## Data set on crystals that contain mercury, with formation energy and mean nearest-neighbour distance

This entry records formation energy and mean nearest-neighbour distance of 12 crystals that contain mercury. The values were calculated with PBEsol, using GPAW.

```
crystal         structure  formation energy (eV/atom)  mean nearest-neighbour distance (Å)
Hg3Sb2              Pn-3m                       0.209                                2.926
BaHgTe2              R-3m                      -0.762                                3.182
CuAgHg               Imma                       0.116                                2.674
CuAg3Hg2Sn2Te8         C2                      -0.110                                2.687
MgHg3O4             P-4m2                      -0.834                                2.157
Ca4Li2CdHg           R-3m                      -0.261                                3.260
Cu2HgSiTe3Se           Cc                      -0.051                                2.483
MgCd2HgS4              Cm                      -0.729                                2.489
Mg2Hg4Te3Se3         P3m1                      -0.448                                2.678
Cu2HgSnSe4            I-4                      -0.262                                2.449
ZnCd2Hg3Te6            P1                      -0.269                                2.732
KGaHg2              F-43m                      -0.018                                3.177
```

In mean nearest-neighbour distance, the table spanned 2.157 Å (MgHg3O4) to 3.260 Å (Ca4Li2CdHg). The data gave no sign of a clear link between formation energy and mean nearest-neighbour distance. A similar formation energy (-0.261 eV/atom for Ca4Li2CdHg, -0.262 eV/atom for Cu2HgSnSe4) did not mean a similar mean nearest-neighbour distance, which came out as 3.260 Å and 2.449 Å.